### Computed mean nearest-neighbour distance and density for crystals of space group Cm

The values in the table below are the mean nearest-neighbour distance and density of 7 crystals of space group Cm, calculated with PBEsol using GPAW. The mean atomic mass in the table is not a result of the calculations but follows directly from the formula.

```
crystal      mean nearest-neighbour distance (Å)  mean atomic mass (u)  density (g/cm³)
Si3C2                                      1.817                    22            3.072
K2Cu2Br3Cl3                                2.518                    55            3.691
Al2GaAu3S6                                 2.310                    76            5.778
GaGeSn2                                    2.728                    95            7.059
Al2GaAu3Se6                                2.444                    99            6.568
Ge3SnTe4                                   2.862                   106            6.456
Al2GaAu3Te6                                2.638                   123            6.784
```

The mean atomic mass follows the mean nearest-neighbour distance fairly well, in the sense that crystals whose mean nearest-neighbour distance is larger mostly have a higher mean atomic mass too. An example that does not follow the pattern is K2Cu2Br3Cl3, whose mean nearest-neighbour distance of 2.518 Å exceeds the 2.310 Å of Al2GaAu3S6, while the mean atomic mass of K2Cu2Br3Cl3 (55 u) is lower than that of Al2GaAu3S6 (76 u). Take Al2GaAu3S6 2.310 Å, Al2GaAu3Se6 2.444 Å, Al2GaAu3Te6 2.638 Å, where one element moves down its group and the rest stay the same. The mean nearest-neighbour distance goes up at every step.